Values of distance to the site's neighbours and substitution energy are given for 15 point defects in crystals that contain iron. All were obtained from r2SCAN calculations performed with the unnamed plane-wave code.

| crystal | crystal structure | defect | mean distance to neighbours (Å) | substitution energy (eV) |
|---|---|---|---|---|
| FePt3 | P4/mmm | Ag-doped, cell of 32 atoms | 2.7685 | 0.84 |
| BiFeO3 | R3c | Hf-doped, cell of 30 atoms | 2.0813 | -5.55 |
| BaFeO3 | P6_3/mmc | Co-doped, cell of 30 atoms | 1.9126 | 0.88 |
| LiLa2FeO6 | R-3 | S-doped, cell of 40 atoms | 2.1884 | 3.81 |
| Ti2FeCuO6 | R3 | Ta-doped, cell of 40 atoms | 1.9928 | 0.54 |
| FeSi | CsCl type | Ge-doped, cell of 32 atoms | 2.3920 | 1.44 |
| FeNiSb | R3m | Co-doped, cell of 24 atoms | 2.5059 | 0.18 |
| Fe6Si | R-3m | Co-doped, cell of 28 atoms | 2.4459 | -0.18 |
| FeGe2 | I4/mcm | As-doped, cell of 24 atoms | 2.9263 | 0.00 |
| FeCo2Si | Heusler | Sb-doped, cell of 32 atoms | 2.5245 | 2.37 |
| Fe | fcc | Au-doped, cell of 27 atoms | 2.6322 | 0.25 |
| FeNi3 | Cu3Au type | Nb-doped, cell of 32 atoms | 2.5403 | 0.05 |
| AlFe3 | Fm-3m | Ge-doped, cell of 32 atoms | 2.4926 | 0.44 |
| VAlFe2 | Heusler | Mn-doped, cell of 32 atoms | 2.4480 | 0.40 |
| Fe5SiB2 | I4/mcm | Co-doped, cell of 32 atoms | 2.1350 | 0.11 |

In this table the substitution energy and the distance to the site's neighbours show no clear relation. The 4 crystals in the table that contain oxygen differ in mean distance to the site's neighbours from the others: 2.0438 Å compared with 2.5283 Å. The distance to the site's neighbours ranges from 1.9126 Å for Co-doped BaFeO3 to 2.9263 Å for As-doped FeGe2.

Only neutral defects are treated, and the energies assume that atoms are exchanged with the pure elements.